Outward shift of the neighbours and gap between filled and empty levels in a set of point defects in crystals that contain silicon

This brief collects calculated values of outward shift of the neighbours and gap between filled and empty levels for 20 point defects in crystals that contain silicon. All calculations were done with r2SCAN in the unnamed code.

```
crystal       crystal structure                                               defect  mean outward shift of neighbours (Å)  gap between filled and empty levels (eV)
SiGe                       P2_1           Ge vacancy (site 5 of 8), cell of 31 atoms                                -0.193                                     0.000
SiC                      P6_3mc           Si vacancy (site 1 of 3), cell of 47 atoms                                 0.267                                     0.536
YTaSi2O8                  I-4m2           Si vacancy (site 1 of 2), cell of 35 atoms                                -0.243                                     2.439
SiGe6Sn5                   P31m           Ge vacancy (site 1 of 3), cell of 35 atoms                                -0.207                                     0.000
Si3SnC4                   P-43m                  Sn-on-Si antisite, cell of 64 atoms                                 0.212                                     1.946
SiBiTe3                       –           Te-on-Bi antisite, sheet, cell of 30 atoms                                -0.017                                     0.000
Ti2SiGeO8                    C2            O vacancy (site 1 of 4), cell of 23 atoms                                -0.283                                     3.612
Si9Ge                        Cm           Si vacancy (site 9 of 9), cell of 29 atoms                                -0.134                                     0.000
Th2SiGeO8                 I-4m2                         Si vacancy, cell of 47 atoms                                 0.078                                     0.120
SnSiO4                  P-42_1m  O vacancy (next to 2 Si and 1 Sn), cell of 23 atoms                                -0.028                                     2.395
CaCdSi2O6                  C2/c                  Cd-on-Ca antisite, cell of 40 atoms                                -0.031                                     3.855
Si4SnC5                     R3m            C vacancy (site 2 of 5), cell of 29 atoms                                -0.015                                     0.000
Si8Ge3Sn                     Cm           Si vacancy (site 4 of 8), cell of 23 atoms                                -0.017                                     0.000
ZrSi2Ge2SnN8                 Pm    Si-on-Ge antisite (site 2 of 2), cell of 28 atoms                                -0.082                                     2.448
ZrSiC2                     P3m1  C vacancy (next to 1 Si and 3 Zr), cell of 31 atoms                                -0.091                                     0.000
SiGe4                      Imm2                         Si vacancy, cell of 29 atoms                                -0.517                                     0.000
SiGeSnN4                     Pm    Sn-on-Ge antisite (site 1 of 2), cell of 28 atoms                                 0.137                                     1.832
SiGe9                       I-4                  Ge-on-Si antisite, cell of 40 atoms                                 0.041                                     0.528
ThSiO4                 I4_1/amd                         Th vacancy, cell of 35 atoms                                 0.098                                     0.291
SiGe4SnN8                   I-4  N vacancy (next to 2 Ge and 1 Si), cell of 27 atoms                                -0.008                                     0.296
```

There is no clear connection between the gap between filled and empty levels and the outward shift of the neighbours of these crystals. Among these crystals, the Si vacancy in SiC has the largest outward shift of the neighbours (0.267 Å) and the Si vacancy in SiGe4 the smallest (-0.517 Å). The 4 crystals that contain carbon have a mean outward shift of the neighbours of 0.093 Å, while the others have a mean of -0.088 Å.